# Crystals of four elements: formation energies

The table below lists the formation energies of 9 crystals of four elements, which we calculate with PBEsol in Quantum ESPRESSO. We take the mean atomic mass directly from the formula rather than from the calculations.

| crystal | structure | mean atomic mass (u) | formation energy (eV/atom) |
|---|---|---|---|
| Rb2SnBr2Cl4 | I4/mmm | 66 | -1.495 |
| Rb2TlBiCl6 | Fm-3m | 80 | -1.416 |
| Ga5SbAs2P2 | R3m | 68 | -0.267 |
| CdSn2Te2Se | P3m1 | 114 | -0.323 |
| HfTiZnPd | P4/mmm | 100 | -0.391 |
| NbV2RuO8 | Cm | 35 | -2.139 |
| Ta3Nb2Si4C | Imm2 | 85 | -0.190 |
| Y2ScAlN4 | R3m | 38 | -1.654 |
| Al2InSbN2 | Imm2 | 53 | -0.621 |

The formation energy is highest for Ta3Nb2Si4C, at -0.190 eV/atom, and lowest for NbV2RuO8, at -2.139 eV/atom. Crystals with a higher formation energy tend to have a higher mean atomic mass as well, though the relation is not strict. An exception is Ga5SbAs2P2: its formation energy of -0.267 eV/atom is higher than that of HfTiZnPd (-0.391 eV/atom), while its mean atomic mass of 68 u is lower than that of HfTiZnPd (100 u).